Minimum direct gap, ionisation energy and electron affinity of films that contain oxygen

The table lists minimum direct gap, ionisation energy and electron affinity for 10 films that contain oxygen. We compute every value with r2SCAN+D3(BJ), running VASP 6.6.1. Before these calculations, we relax the crystal structures with a different method, PBE.

| crystal | crystal structure | film | minimum direct gap (eV) | ionisation energy (eV) | electron affinity (eV) |
|---|---|---|---|---|---|
| Al2O3(0001) | R-3c | 17.5 Å | 5.58 | 6.894 | 1.3 |
| MgO(11-20) | P6_3/mmc | 8.8 Å | 3.60 | 5.536 | 1.9 |
| Lu2O3(0001) | P-3m1 | 17.3 Å | 4.59 | 6.923 | 2.4 |
| SiO2(100) | rutile | 6.4 Å | 5.33 | 9.156 | 3.9 |
| TeO2(001) | P2_12_12_1 | 17.6 Å | 3.37 | 7.228 | 3.9 |
| CdSO4(100) | Pmn2_1 | 13.2 Å | 3.69 | 8.015 | 4.6 |
| GeO2(0001) | – | 10 Å, O at the surface | 3.91 | 8.705 | 4.9 |
| ZnO(110) | rock salt | 10.7 Å | 0.38 | 5.198 | 4.9 |
| SnSiO4(100) | I-4 | 5.3 Å | 3.13 | 8.089 | 5.1 |
| CdSnO3(001) | Pnma | 5.6 Å | 1.41 | 6.495 | 5.2 |

The minimum direct gap runs from 0.38 eV for ZnO(110) up to 5.58 eV for Al2O3(0001). Electron affinity and minimum direct gap tend to pull in opposite directions here: a larger electron affinity usually comes with a smaller minimum direct gap. GeO2(0001) breaks this: its electron affinity is 4.9 eV against 3.9 eV for TeO2(001), so it has the larger electron affinity, yet its minimum direct gap of 3.91 eV is larger than the 3.37 eV of TeO2(001).